Using the unnamed code with r2SCAN, we calculated the density of states near the Fermi level, substitution energy and distance to the site's neighbours of 11 lithium-doped crystals, and the results are collected in the table.

<table>
<tr><th>crystal</th><th>crystal structure</th><th>defect</th><th>DOS within 0.4 eV of the Fermi level (states/eV per atom)</th><th>substitution energy (eV)</th><th>mean distance to neighbours (Å)</th></tr>
<tr><td>AlRu</td><td>CsCl type</td><td>Li-doped, cell of 32 atoms</td><td>0.8</td><td>2.7</td><td>2.5808</td></tr>
<tr><td>Fe</td><td>bcc</td><td>Li-doped, cell of 32 atoms</td><td>0.8</td><td>1.0</td><td>2.4690</td></tr>
<tr><td>Al6CuIrMo</td><td>I4mm</td><td>Li-doped, cell of 36 atoms</td><td>0.4</td><td>1.3</td><td>2.6282</td></tr>
<tr><td>In</td><td>I4/mmm</td><td>Li-doped, cell of 32 atoms</td><td>0.4</td><td>-0.6</td><td>3.2603</td></tr>
<tr><td>TiN</td><td>rock salt</td><td>Li-doped, cell of 32 atoms</td><td>0.4</td><td>1.4</td><td>2.1305</td></tr>
<tr><td>ZnAg6Si</td><td>Pmm2</td><td>Li-doped, cell of 32 atoms</td><td>0.3</td><td>-0.9</td><td>2.8182</td></tr>
<tr><td>MgAl2Cu</td><td>Cmcm</td><td>Li-doped, cell of 48 atoms</td><td>0.3</td><td>-0.1</td><td>2.9708</td></tr>
<tr><td>AlCu</td><td>WC type</td><td>Li-doped, cell of 36 atoms</td><td>0.2</td><td>0.0</td><td>2.6806</td></tr>
<tr><td>BaMg2Ge2</td><td>I4/mmm</td><td>Li-doped, cell of 25 atoms</td><td>0.2</td><td>-0.1</td><td>2.7895</td></tr>
<tr><td>LuAl7Au3</td><td>R-3c</td><td>Li-doped, cell of 44 atoms</td><td>0.2</td><td>2.1</td><td>2.5705</td></tr>
<tr><td>Al4NiPt3</td><td>R3</td><td>Li-doped, cell of 32 atoms</td><td>0.1</td><td>0.1</td><td>2.6712</td></tr>
</table>

Li-doped AlRu has the highest substitution energy in the table, at 2.7 eV, and Li-doped ZnAg6Si the lowest, at -0.9 eV. Sorting by distance to the site's neighbours shows a tendency: the larger the distance to the site's neighbours, the lower the substitution energy, with some departures. Li-doped AlRu and Li-doped Fe run against this tendency: Li-doped AlRu has the larger distance to the site's neighbours of the two (2.5808 Å against 2.4690 Å), yet its substitution energy is higher (2.7 eV against 1.0 eV).